The table lists the bulk modulus and Young's modulus of 7 crystals of space group Pmm2 that contain tin. All values were calculated with MACE-MPA-0 in MACE 0.3.16.

| crystal | bulk modulus (GPa) | Young's modulus (GPa) |
|---|---|---|
| Ge4SnPb3 | 32.53 | 33.66 |
| CuAu2Pd3Sn2 | 114.85 | 57.35 |
| Zn3Ni3Sn2 | 94.83 | 67.44 |
| Ca2TiSnO6 | 101.91 | 94.39 |
| SrZr2SnO6 | 119.15 | 132.57 |
| Ni12Sn3Sb | 165.29 | 146.07 |
| SrHf2SnO6 | 138.09 | 169.08 |

The Young's modulus is highest for SrHf2SnO6, at 169.08 GPa. It is lowest for Ge4SnPb3, at 33.66 GPa. There is a trend between the bulk modulus and the Young's modulus. Crystals with a higher bulk modulus mostly show a higher Young's modulus.

An exception is CuAu2Pd3Sn2. Its bulk modulus of 114.85 GPa is higher than the 94.83 GPa of Zn3Ni3Sn2. Its Young's modulus of 57.35 GPa is lower than the 67.44 GPa of Zn3Ni3Sn2. The 3 crystals that contain oxygen have a mean Young's modulus of 132.01 GPa. The others have a mean of 76.13 GPa.